## Calculated linear thermal expansion coefficient at 300 K and bulk modulus for crystals of space group F-43m

What follows are calculated linear thermal expansion coefficient at 300 K and bulk modulus for 11 crystals of space group F-43m. I did the calculations in VASP at the PBEsol level.

| crystal | linear thermal expansion at 300 K (×10⁻⁶/K) | bulk modulus (GPa) |
|---|---|---|
| Li2AgGe | 23 | 60 |
| Li2InAu | 20 | 63 |
| Li2CuGe | 22 | 68 |
| WTeS | 9 | 68 |
| Li2InPd | 18 | 68 |
| Li2InPt | 15 | 82 |
| Li2GaPt | 16 | 93 |
| Be5Co | 11 | 154 |
| TiTaRuW | 6 | 248 |
| TaNbRuW | 6 | 265 |
| TaW2Mo | 5 | 287 |

Where the linear thermal expansion coefficient at 300 K is larger, the bulk modulus is mostly lower. An exception I noticed is Li2GaPt: its linear thermal expansion coefficient at 300 K of 16 ×10⁻⁶/K is above the 9 ×10⁻⁶/K of WTeS, but its bulk modulus, 93 GPa, is higher than the 68 GPa I get for WTeS. I get the highest bulk modulus for TaW2Mo (287 GPa) and the lowest bulk modulus for Li2AgGe (60 GPa). Split by whether they contain tantalum, the crystals give mean bulk moduli of 267 GPa (those 3) and 82 GPa (the rest).